**Calculated volume per atom and lattice parameter b of crystals of space group P2/m that contain iodine**

UPET calculations with PET-OMat-S+D3(BJ) supplied the volume per atom and lattice parameter b of the 9 crystals of space group P2/m that contain iodine tabulated below.

```
crystal    volume per atom (Å³)  b (Å)
MgGaSe2I                  27.08  3.762
MgScSe2I                  26.68  3.865
MgInSe2I                  28.11  3.954
GaCuI4                    30.17  4.045
ScAgI4                    33.82  4.144
CaCdI4                    37.42  4.329
MgPb3I8                   39.73  4.400
K8SnPbI12                 40.27  4.500
SnPbI4                    41.08  4.514
```

Between MgGaSe2I, at 3.762 Å, and SnPbI4, at 4.514 Å, lie all other lattice parameters b of the table. The lattice parameter b and the volume per atom mostly rise together in this table. Against the trend, MgScSe2I combines a larger lattice parameter b than MgGaSe2I (3.865 Å versus 3.762 Å) with a smaller volume per atom (26.68 Å³ versus 27.08 Å³). Split by whether they contain selenium, the crystals give mean lattice parameters b of 3.860 Å for the 3 that do and 4.322 Å for the others.

As with all calculations of this kind, the results do not show whether each crystal can be made, and some exist only on paper.